### Computed mean nearest-neighbour distance, maximum zone-centre phonon frequency without LO shift and formation energy for crystals that contain germanium

Each row of the table is one of 21 crystals that contain germanium. The columns give the mean nearest-neighbour distance, maximum zone-centre phonon frequency without LO shift and formation energy. These are results of PET-MAD-S 1.6 calculations in UPET 0.3.1.

```
crystal	mean nearest-neighbour distance (Å)	max. phonon at Γ, no LO shift (cm⁻¹)	formation energy (eV/atom)
Na2CdGe (F-43m)	3.0208	194.0	-0.153
MgSi2GeN4 (I-4)	1.8577	911.8	-0.769
ZrSiGe2 (R3m)	2.4657	341.8	0.255
Cs2GeCl6 (Fm-3m)	2.6170	296.2	-1.677
GeSnTeSe (Pmm2)	2.8429	169.8	-0.177
VSiGe (I4mm)	2.5869	332.2	-0.183
Ge5SnN8 (F-43m)	1.9594	927.3	-0.023
Al2Ga5Ge (P3m1)	2.5489	314.0	0.163
Zr2Nb2Si3Ge (Pm)	2.5538	426.9	-0.764
ZrSi3Ge4 (P3m1)	2.4378	474.6	0.134
K2GeBr6 (P4/mnc)	2.7068	220.7	-1.351
GePb4C3 (Amm2)	2.3702	462.1	1.250
Ge2Sn4Te3Se3 (P2/m)	3.0187	157.3	-0.215
Sc2GeTe (R-3m)	2.7960	250.1	-1.197
Si4Ge5Sn (I-4)	2.4255	397.5	0.029
Ge2SnTe2S (Cm)	2.6847	223.3	-0.154
Al3GeB5 (Amm2)	1.9539	942.7	0.260
GePb4C (Cm)	2.3729	604.5	0.585
In2GeTe2S2 (Imm2)	2.5868	276.2	-0.301
Ge2SnPb4C3 (P3m1)	2.3870	543.9	1.042
K2GeSnBr6 (Pm)	2.7447	222.7	-1.351
```

Na2CdGe has the largest mean nearest-neighbour distance, with 3.0208 Å. MgSi2GeN4 has the smallest, with 1.8577 Å. Crystals with a higher maximum zone-centre phonon frequency without LO shift mostly have a smaller mean nearest-neighbour distance. The tendency does not hold for Zr2Nb2Si3Ge and ZrSiGe2. The maximum zone-centre phonon frequency without LO shift of Zr2Nb2Si3Ge is 426.9 cm⁻¹, that of ZrSiGe2 is 341.8 cm⁻¹. The mean nearest-neighbour distance of Zr2Nb2Si3Ge is 2.5538 Å, that of ZrSiGe2 is 2.4657 Å, so it is larger for Zr2Nb2Si3Ge. These calculations do not settle whether each crystal can be made. Several may exist only on paper.